# Values of densities of states near the Fermi level across crystals that contain niobium

For this entry we calculated the densities of states near the Fermi level of 17 crystals that contain niobium, using WC as implemented in GPAW. We did not relax the structures again here. They come from an earlier relaxation with r2SCAN. The mean atomic mass column is taken from the formula, not from any of the runs.

| crystal | DOS within 0.2 eV of the Fermi level (states/eV per atom) | mean atomic mass (u) |
|---|---|---|
| TaNbN2 (Pmm2) | 0.06 | 75.5 |
| Nb2VN3 (R32) | 0.15 | 46.5 |
| Ba2TiNbO6 (P4/mmm) | 0.21 | 51.1 |
| SrNbO3 (cubic perovskite) | 0.24 | 45.7 |
| TaNbN2 (Cm) | 0.27 | 75.5 |
| Hf2TaNbN4 (P-6m2) | 0.34 | 85.9 |
| NbW3 (Cmmm) | 0.40 | 161.1 |
| Hf2Nb3C2N3 (Imm2) | 0.41 | 70.2 |
| NbSi3C4 (P3m1) | 0.42 | 28.2 |
| ZrNb2CN2 (P3m1) | 0.44 | 52.8 |
| TaNbO4 (Cmmm) | 0.49 | 56.3 |
| Ti2NbSi2Ge (P2/m) | 0.54 | 52.9 |
| TiNbCu2 (P4mm) | 0.54 | 67.0 |
| TaNbP2 (Pmmn) | 0.62 | 84.0 |
| NbRh6Mo (P-6m2) | 0.72 | 100.8 |
| NbAl6W2 (C222) | 0.78 | 69.2 |
| NbCo6Mo (P-6m2) | 0.99 | 67.8 |

As far as this table goes, the density of states near the Fermi level and the mean atomic mass are not related in any obvious way. The mean density of states near the Fermi level is 0.28 states/eV per atom among the 6 crystals that contain nitrogen and 0.54 states/eV per atom among the rest. Of all the entries, NbCo6Mo has the highest density of states near the Fermi level, at 0.99 states/eV per atom, and TaNbN2 (Pmm2) has the lowest, at 0.06 states/eV per atom.